Table of effective hole mass, minimum optical phonon frequency, shear modulus and Debye temperature: crystals of space group Cmmm

Calculated with r2SCAN in VASP: effective hole mass, minimum optical phonon frequency, shear modulus and Debye temperature of 10 crystals of space group Cmmm.

```
crystal,hole mass (mₑ),min. optical phonon at Γ (cm⁻¹),shear modulus (GPa),elastic Debye temperature (K)
HfSnO4,1.667,122.9,105,517.90
Si2SnPbO8,1.470,89.7,117,630.50
GeSnO4,1.369,133.0,119,638.81
ScNbO4,2.047,-126.6,95,656.98
ZrGeO4,1.703,129.7,113,664.25
HfSi2SnO8,1.524,96.9,143,711.75
SnSiO4,1.371,149.3,140,753.15
Si2GeSnO8,1.349,170.7,159,838.32
Si3SnO8,1.368,191.4,175,928.11
SiGeO4,1.268,196.0,183,946.10
```

The minimum optical phonon frequency ranges from −126.6 cm⁻¹ for ScNbO4 to 196.0 cm⁻¹ for SiGeO4. Sorting by minimum optical phonon frequency brings out an inverse trend. A higher minimum optical phonon frequency generally means a smaller effective hole mass. ZrGeO4 and Si2SnPbO8 go against this. ZrGeO4 has the higher minimum optical phonon frequency (129.7 cm⁻¹ against 89.7 cm⁻¹), yet its effective hole mass is larger: 1.703 mₑ against 1.470 mₑ. Averaged over the 6 crystals that contain silicon, the minimum optical phonon frequency comes to 149.0 cm⁻¹. Over the others it comes to 64.8 cm⁻¹. Imaginary frequencies appear in the table as negative values. Where one occurs, the structure is not stable as given.